The table that follows gathers 7 films with (001) faces together with their density of states near the Fermi level, work function and mean nearest-neighbour distance. The values are not measured but calculated, with PBE as implemented in the unnamed code.

| crystal | crystal structure | film | DOS within 0.2 eV of the Fermi level (states/eV per atom) | work function (eV) | mean nearest-neighbour distance (Å) |
|---|---|---|---|---|---|
| HfC(001) | rock salt | 11.6 Å | 0.1 | 4.12 | 2.2803 |
| FeNi(001) | – | 9 Å, Fe at the surface | 1.0 | 4.27 | 2.4257 |
| S(001) | Cmmm | 12.9 Å | 0.5 | 4.63 | 2.3641 |
| W2Mo5(001) | – | 10 Å, Mo at the surface | 0.9 | 3.83 | 2.6318 |
| HfNi4As2(001) | – | 8 Å, Ni at the surface | 0.8 | 4.58 | 2.3935 |
| IrRu2(001) | C2/m | 12.5 Å | 1.1 | 5.04 | 2.6204 |
| Fe(001) | bcc | 8.5 Å | 1.2 | 3.92 | 2.4559 |

There is a tendency, though not a strict one, for the density of states near the Fermi level to increase with the mean nearest-neighbour distance. Consider W2Mo5(001) and Fe(001). The mean nearest-neighbour distance is 2.6318 Å for W2Mo5(001) and 2.4559 Å for Fe(001), so W2Mo5(001) has the larger mean nearest-neighbour distance. Its density of states near the Fermi level, however, is lower: 0.9 states/eV per atom, as against 1.2 states/eV per atom. The density of states near the Fermi level ranges from 0.1 states/eV per atom for HfC(001) to 1.2 states/eV per atom for Fe(001).